**Calculated static permittivity, birefringence and minimum direct gap of crystals of three elements**

I calculated the static permittivity, birefringence and minimum direct gap of 9 crystals of three elements with r2SCAN+D3(BJ)-ATM in the unnamed plane-wave code and list the results in the table below.

| crystal | static relative permittivity | birefringence, extraordinary less ordinary index | minimum direct gap (eV) |
|---|---|---|---|
| HfSnO4 (F-43m) | 4 | 0.0000 | 4.461 |
| YCuO2 (R-3m) | 10 | -0.1588 | 2.951 |
| AlCuO2 (P6_3/mmc) | 9 | -0.3644 | 2.817 |
| LaAgO2 (P6_3/mmc) | 11 | -0.0600 | 3.414 |
| TiZnO3 (R-3) | 24 | -0.2263 | 3.507 |
| MgTiO3 (P4mm) | 13 | -0.0515 | 3.707 |
| CuScO2 (P6_3/mmc) | 12 | -0.1902 | 2.574 |
| BaZrO3 (cubic perovskite) | 52 | 0.0000 | 3.968 |
| CaTiO3 (P4mm) | 53 | -0.1029 | 3.287 |

In these data, knowing the static permittivity of a crystal says little about its minimum direct gap. I find the highest static permittivity for CaTiO3 and the lowest for HfSnO4, at 53 and 4 respectively.